With optPBE-vdW in VASP 6.6.1, the mean nearest-neighbour distance, density and band gap were calculated for 12 crystals that contain phosphorus, and the table collects the results. The mean atomic mass comes from the formula, not from the calculations.

| crystal | structure | mean nearest-neighbour distance (Å) | mean atomic mass (u) | density (g/cm³) | band gap (eV) |
|---|---|---|---|---|---|
| In3SbAsP | Cm | 2.66 | 95.35 | 5.107 | 0.000 |
| Ga3SbAsP | Cm | 2.47 | 72.80 | 4.844 | 0.000 |
| La2PN | P4/nmm | 2.54 | 80.70 | 5.476 | 0.000 |
| ZnInPTe | R3m | 2.51 | 84.69 | 4.970 | 0.245 |
| B3SbAsP | Cm | 2.05 | 43.35 | 4.897 | 0.773 |
| Al3SbAsP | Cm | 2.46 | 51.43 | 3.448 | 1.060 |
| BP | zinc blende | 1.98 | 20.89 | 2.920 | 1.413 |
| Cs4Ca4SbAs2P | I4mm | 3.24 | 82.88 | 3.568 | 1.572 |
| Cs2Ca2AsP | P4mm | 3.20 | 75.31 | 3.452 | 1.623 |
| Al5InP6 | C222 | 2.40 | 36.30 | 2.764 | 1.784 |
| Zn2GaPN4 | I-4 | 1.81 | 35.94 | 5.422 | 2.260 |
| SiBPN4 | R3 | 1.50 | 17.99 | 2.497 | 4.230 |

As a tendency, crystals whose mean atomic mass is higher also have a larger mean nearest-neighbour distance. The tendency does not hold for ZnInPTe and Cs2Ca2AsP: the mean atomic mass of ZnInPTe is higher (84.69 u against 75.31 u), but its mean nearest-neighbour distance, 2.51 Å, is smaller than that of Cs2Ca2AsP, 3.20 Å. Along the series B3SbAsP 2.05 Å, Al3SbAsP 2.46 Å, Ga3SbAsP 2.47 Å, In3SbAsP 2.66 Å, in which one element moves down its group, the mean nearest-neighbour distance rises at every step.

These calculations say nothing about whether all the crystals can be made. Some of them exist only on paper.